**Comparing oxygen interstitials by defect formation energy and maximum shift of a host atom**

The table below lists the defect formation energy and maximum shift of a host atom of 9 oxygen interstitials, all calculated with SevenNet-0 in SevenNet 0.13.0.

```
crystal   crystal structure                                                                   defect  defect formation energy (eV)  max. shift of a host atom (Å)
NbRu3            Cu3Au type                                         O interstitial, cell of 33 atoms                          0.83                           0.23
SrSi2              I4_1/amd                                         O interstitial, cell of 31 atoms                         -3.70                           0.33
Si                     R-3m  O interstitial, −2% biaxial strain in the (111) plane, cell of 33 atoms                         -2.49                           0.36
Si6Ge3Sn               Imm2                                         O interstitial, cell of 31 atoms                         -2.55                           0.46
ZnS                     R3m                                         O interstitial, cell of 25 atoms                          0.21                           0.54
KCl               rock salt                                         O interstitial, cell of 33 atoms                          1.17                           0.56
ZrHfO4               I4_1/a                                         O interstitial, cell of 25 atoms                          1.92                           0.78
MgO             zinc blende                                         O interstitial, cell of 33 atoms                          1.58                           0.79
Zr3CN                   R32                                         O interstitial, cell of 31 atoms                         -4.65                           2.38
```

The largest maximum shift of a host atom belongs to the O interstitial in Zr3CN, at 2.38 Å. At the other end sits the O interstitial in NbRu3, whose maximum shift of a host atom of 0.23 Å is the smallest in the table. Within this table, knowing the defect formation energy of a crystal does not help to predict its maximum shift of a host atom in any clear way.

The defects are neutral, and their energies are for atoms exchanged with the pure elements.